Computed values of the Fermi velocity and lattice parameter a are given for 6 crystals of space group Pm-3m. We used vdW-DF-cx within SIESTA.

| crystal | mean Fermi velocity (×10⁵ m/s) | a (Å) |
|---|---|---|
| Si | 13.21 | 2.54 |
| Sn | 13.26 | 3.07 |
| Se | 15.64 | 2.84 |
| Te | 15.70 | 3.19 |
| Sb | 16.02 | 3.09 |
| Bi | 17.33 | 3.24 |

The Fermi velocity reaches its maximum of 17.33 ×10⁵ m/s for Bi. Its minimum, 13.21 ×10⁵ m/s, belongs to Si. A larger lattice parameter a usually goes with a higher Fermi velocity in this set. Compare Sn with Se. The lattice parameter a is larger for Sn (3.07 Å against 2.84 Å). The Fermi velocity is lower for Sn (13.26 ×10⁵ m/s against 15.64 ×10⁵ m/s). Consider Sn and Sb. Their lattice parameters a are close (3.07 Å and 3.09 Å). Their Fermi velocities are clearly different (13.26 ×10⁵ m/s and 16.02 ×10⁵ m/s).